We calculate the formation energies of 13 crystals that contain gold with r2SCAN, using VASP, and collect the results in the table below. We take the mean atomic mass directly from the formula, not from the calculations.

```
crystal       structure  formation energy (eV/atom)  mean atomic mass (u)
GaAuRe2          P4/mmm                      0.5080                159.78
NiAu               R-3m                      0.2041                127.83
AgAuSn3              C2                      0.0443                132.19
InCuAgAu           Pmm2                     -0.0066                120.80
Ag3Au3Sn2           R3m                     -0.0223                143.99
Au2As2P            C2/m                     -0.0389                114.95
InAg3Au2Sn2          Pm                     -0.0437                133.72
CuAuSn2            P312                     -0.0542                124.48
CuAuSn2              R3                     -0.0614                124.48
Au2HgSnTe2S2       Fmm2                     -0.1045                129.07
MgAuPd6          P4/mmm                     -0.2763                107.47
Mg2AuN              R3m                     -0.7076                 64.90
Al2AgAuO4         P-6m2                     -2.1837                 52.85
```

Crystals with a higher formation energy mostly have a higher mean atomic mass as well. InCuAgAu departs from this tendency. Its formation energy is higher than that of Au2HgSnTe2S2 (-0.0066 eV/atom against -0.1045 eV/atom), but its mean atomic mass is lower (120.80 u against 129.07 u). Among the crystals, GaAuRe2 reaches the highest formation energy with 0.5080 eV/atom, while Al2AgAuO4 shows the lowest formation energy with -2.1837 eV/atom.